**Listing of density and band gap for crystals that contain caesium**

The table lists density and band gap for 8 crystals that contain caesium, calculated with r2SCAN in GPAW. Mean atomic masses come from the chemical formulas, not from the calculations.

```json
[
  {"crystal": "CsSnIBr2", "structure": "Amm2", "density (g/cm³)": 4.23, "mean atomic mass (u)": 108, "band gap (eV)": 0.395},
  {"crystal": "CsRb3Na2O6", "structure": "Pmm2", "density (g/cm³)": 3.57, "mean atomic mass (u)": 44, "band gap (eV)": 1.251},
  {"crystal": "CsPbI2Cl", "structure": "P4/mmm", "density (g/cm³)": 4.55, "mean atomic mass (u)": 126, "band gap (eV)": 1.726},
  {"crystal": "Cs2PbCl6", "structure": "Fm-3m", "density (g/cm³)": 3.90, "mean atomic mass (u)": 76, "band gap (eV)": 1.747},
  {"crystal": "CsInI2", "structure": "P-3m1", "density (g/cm³)": 4.13, "mean atomic mass (u)": 125, "band gap (eV)": 2.591},
  {"crystal": "CsPbI3", "structure": "Pnma", "density (g/cm³)": 5.13, "mean atomic mass (u)": 144, "band gap (eV)": 2.864},
  {"crystal": "Cs2ZrCl6", "structure": "Fm-3m", "density (g/cm³)": 3.30, "mean atomic mass (u)": 63, "band gap (eV)": 4.101},
  {"crystal": "CsSbF6", "structure": "R-3", "density (g/cm³)": 4.17, "mean atomic mass (u)": 46, "band gap (eV)": 6.593}
]
```

Of all entries, CsPbI3 has the highest density, 5.13 g/cm³, and Cs2ZrCl6 the lowest, 3.30 g/cm³. As a rule, where the mean atomic mass is higher, the density is higher too. Exceptions exist, among them Cs2PbCl6 and CsSbF6. The mean atomic mass of Cs2PbCl6 is higher (76 u versus 46 u), while its density is lower (3.90 g/cm³ versus 4.17 g/cm³). Although its atoms are heavier, Cs2PbCl6 is the less dense crystal. The reason is space: the volume per atom of Cs2PbCl6 is 32.4 Å³, while that of CsSbF6 is 18.4 Å³. Since density equals mean atomic mass divided by volume per atom, this outweighs the heavier atoms. Splitting the table gives a mean density of 4.51 g/cm³ for the 4 crystals that contain iodine and 3.73 g/cm³ for the rest.